For 8 crystals of two elements, elastic constant C33 and maximum zone-centre phonon frequency without LO shift were computed with MACE at the MACE-MPA-0 level and are collected below.

| crystal | structure | C33 (GPa) | max. phonon at Γ, no LO shift (cm⁻¹) |
|---|---|---|---|
| PtPb | NiAs type | 190.42 | 134 |
| In3Ni | P4/mmm | 62.79 | 134 |
| NbMo4 | I4/mmm | 389.61 | 207 |
| Co4Rh | I4/mmm | 275.84 | 226 |
| Co4Ni3 | I4/mmm | 328.78 | 251 |
| Cu2Ru3 | P-3m1 | 291.43 | 259 |
| NiMo2 | I4/mcm | 343.23 | 270 |
| Al9Ni | P-6m2 | 121.84 | 307 |

We see no systematic dependence of elastic constant C33 on maximum zone-centre phonon frequency without LO shift here.